For 6 crystals with the rock-salt structure, the lattice parameters a were calculated with revPBE+D3(BJ), using VASP, and are given in the following table. Mean atomic masses are included for reference. They are fixed by the formula and are not calculated quantities.

```
crystal  mean atomic mass (u)  a (Å)
HgTe                   164.09  6.004
EuS                     92.01  5.738
CdSe                    95.69  5.634
InP                     72.90  5.431
CdS                     72.23  5.406
CdO                     64.20  4.741
```

The largest lattice parameter a in the table belongs to HgTe, with 6.004 Å, and the smallest to CdO, with 4.741 Å. Crystals with a larger lattice parameter a tend to have a higher mean atomic mass as well. A counterexample is provided by EuS and CdSe. The lattice parameter a is 5.738 Å for EuS and 5.634 Å for CdSe, so that of EuS is larger. The mean atomic mass is 92.01 u for EuS and 95.69 u for CdSe, so that of EuS is lower. The mean lattice parameter a is 5.260 Å over the 3 crystals that contain cadmium and 5.724 Å over the remaining ones.